For 9 crystals that contain nickel, LDA calculations in GPAW yield the density of states near the Fermi level, degree of spin polarisation near the Fermi level and maximum atomic spin moment shown in the table. We relax all structures with PBE before these calculations. The calculations do not produce the mean atomic mass. The formula determines it.

| crystal | structure | DOS within 0.2 eV of the Fermi level (states/eV per atom) | degree of spin polarisation (%) | mean atomic mass (u) | max. spin moment of an atom (μB) |
|---|---|---|---|---|---|
| Co2Ni2PdPt3 | Pmm2 | 1.50 | 65 | 115.9 | 1.88 |
| NiCu3Pt2 | P-3m1 | 0.87 | 49 | 106.6 | 0.67 |
| Ni2PdPt | I4/mmm | 1.65 | 60 | 104.7 | 0.75 |
| Ni3Pt | Cu3Au type | 1.75 | 62 | 92.8 | 0.70 |
| Fe2NiPt | Pmmm | 0.70 | 45 | 91.4 | 2.65 |
| CoNiSn2 | P4/mmm | 0.76 | 34 | 88.8 | 0.34 |
| NiPd | P-3m1 | 2.06 | 73 | 82.6 | 0.80 |
| Co2NiRh | Pmm2 | 1.12 | 34 | 69.9 | 1.81 |
| CoNi3B2 | Fmm2 | 0.76 | 14 | 42.8 | 0.49 |

NiPd tops the table in degree of spin polarisation near the Fermi level with 73 %. CoNi3B2 sits at the bottom with 14 %. In general, where the degree of spin polarisation near the Fermi level is higher, the density of states near the Fermi level is higher too. Compare Fe2NiPt and CoNiSn2. The degree of spin polarisation near the Fermi level of Fe2NiPt is higher, 45 % against 34 %, yet its density of states near the Fermi level of 0.70 states/eV per atom is lower than the 0.76 states/eV per atom of CoNiSn2. Crystals that contain palladium, 3 in all, average 66 % in degree of spin polarisation near the Fermi level, against 40 % for the remainder.